Table of lattice parameter a and density for crystals of space group P-4m2 that contain arsenic

Listed here are 11 crystals of space group P-4m2 that contain arsenic with their lattice parameter a and density, as calculated with WC in SIESTA. Mean atomic masses are taken from the formula of each crystal. They are not calculated results.

```
crystal	mean atomic mass (u)	a (Å)	density (g/cm³)
B2AsN	27.6	2.9855	4.797
B2SbAs	54.6	3.5646	5.640
NiCu3As2	66.5	3.7396	8.151
Ni2AsBr	68.1	3.2307	6.348
Cu3PdAs2	74.5	3.8006	8.515
GaInAs2	83.6	4.1800	5.343
In2AsP	83.9	4.2574	5.109
Cu3PtAs2	89.3	3.8599	10.007
Cu3AuAs2	89.6	3.8499	9.716
In2SbAs	106.6	4.4937	5.550
In4Sb3As	112.4	4.5538	5.599
```

On the whole, the lattice parameter a is larger where the mean atomic mass is higher. Cu3AuAs2 has a higher mean atomic mass than GaInAs2 (89.6 u against 83.6 u), yet its lattice parameter a is smaller: 3.8499 Å against 4.1800 Å. Averaged over the 4 crystals that contain indium, the lattice parameter a comes to 4.3712 Å, against 3.5758 Å for the rest. The largest lattice parameter a in the table belongs to In4Sb3As (4.5538 Å), the smallest to B2AsN (2.9855 Å).